Here we look at 9 hydrogen interstitials. Their maximum atomic spin moment and defect formation energy were calculated with r2SCAN in VASP 6.6.1 and are given in the table.

| crystal | crystal structure | defect | max. spin moment of an atom (μB) | defect formation energy (eV) |
|---|---|---|---|---|
| ScAlO3 | R3c | H interstitial, cell of 71 atoms | 0.1 | 3.64 |
| LaYGeO5 | Pc | H interstitial, cell of 33 atoms | 0.2 | 2.10 |
| Al2InSb3 | I-4m2 | H interstitial, cell of 31 atoms | 0.2 | 1.55 |
| Ta2O5 | C2/c | H interstitial, cell of 29 atoms | 0.4 | 1.08 |
| AlF3 | R-3c | H interstitial, cell of 33 atoms | 0.4 | 2.79 |
| Ni | R-3m | H interstitial, cell of 28 atoms | 0.8 | 0.18 |
| YVO4 | I4_1/amd | H interstitial, cell of 37 atoms | 0.9 | 0.80 |
| CrCuS2 | R3m | H interstitial, cell of 29 atoms | 3.1 | 1.01 |
| BaMn2Sb2 | I4/mmm | H interstitial, cell of 26 atoms | 4.2 | 0.70 |

As a rule of thumb for this table, the defect formation energy is lower in crystals whose maximum atomic spin moment is larger. The tendency does not hold everywhere. Compare the H interstitial in AlF3 and the H interstitial in Al2InSb3: the maximum atomic spin moment is 0.4 μB for the H interstitial in AlF3 and 0.2 μB for the H interstitial in Al2InSb3, while the defect formation energy is 2.79 eV for the H interstitial in AlF3 and 1.55 eV for the H interstitial in Al2InSb3, so the defect formation energy of the H interstitial in AlF3 is higher. If we split the table, the 3 crystals that contain aluminium come to a mean defect formation energy of 2.66 eV, compared with 0.98 eV for the others. The H interstitial in ScAlO3 has the highest defect formation energy here, 3.64 eV, while the H interstitial in Ni has the lowest defect formation energy, 0.18 eV.

We treat the defects as neutral and take their energies relative to the pure elements, with which the atoms are exchanged.